**Densities of states near the Fermi level across crystals of space group P-6m2 that contain phosphorus**

For 7 crystals of space group P-6m2 that contain phosphorus, the densities of states near the Fermi level given here were computed with r2SCAN, using GPAW. Atomic positions and cells were taken from a prior relaxation with PBEsol. The column of mean atomic masses is derived from the formulas and is independent of the calculations.

```
crystal,DOS within 0.2 eV of the Fermi level (states/eV per atom),mean atomic mass (u)
TaNbP2,0.164,84.0
Y2TlP3,0.252,79.2
Sc2TlAs2P,0.291,79.2
Y2InP3,0.163,64.3
Sc2GaAs2P,0.292,56.7
Ni2AsP,0.415,55.8
V2PSe,0.643,53.0
```

The highest density of states near the Fermi level in the set belongs to V2PSe (0.643 states/eV per atom), and the lowest belongs to Y2InP3 (0.163 states/eV per atom). There is a broad tendency for the density of states near the Fermi level to move opposite to the mean atomic mass, so that a higher mean atomic mass mostly comes with a lower density of states near the Fermi level. Among the crystals that break the pattern are Y2TlP3 and Y2InP3, where a higher mean atomic mass for Y2TlP3 (79.2 u against 64.3 u) goes with a higher density of states near the Fermi level (0.252 states/eV per atom against 0.163 states/eV per atom).